Listed: Fermi velocity and density of states near the Fermi level of 8 crystals with the Heusler structure, computed with PBEsol in Elk. Structures were relaxed beforehand with PBE, not with the method used here. The mean atomic mass is not a calculated result. It follows from the formula.

```
crystal,mean Fermi velocity (×10⁵ m/s),DOS within 0.2 eV of the Fermi level (states/eV per atom),mean atomic mass (u)
Cu2AuSn,10.47,0.28,111
Al2RhRu,7.69,0.30,64
Ni2AuSn,6.30,0.56,108
ScInAg2,6.15,0.41,94
Al2CoCu,5.43,0.53,44
NbAgRu2,3.13,1.31,101
TiAgRu2,3.11,1.03,89
AlRu2Mo,2.43,0.95,81
```

Of all entries, NbAgRu2 has the highest density of states near the Fermi level (1.31 states/eV per atom) and Cu2AuSn the lowest (0.28 states/eV per atom). A tendency is seen: as the Fermi velocity rises, the density of states near the Fermi level mostly falls.

Compare NbAgRu2 (Fermi velocity 3.13 ×10⁵ m/s, density of states near the Fermi level 1.31 states/eV per atom) with AlRu2Mo (Fermi velocity 2.43 ×10⁵ m/s, density of states near the Fermi level 0.95 states/eV per atom). NbAgRu2 has the higher Fermi velocity, yet the higher density of states near the Fermi level. A mean density of states near the Fermi level of 0.90 states/eV per atom is found for the 4 crystals that contain ruthenium, against 0.45 states/eV per atom for the rest.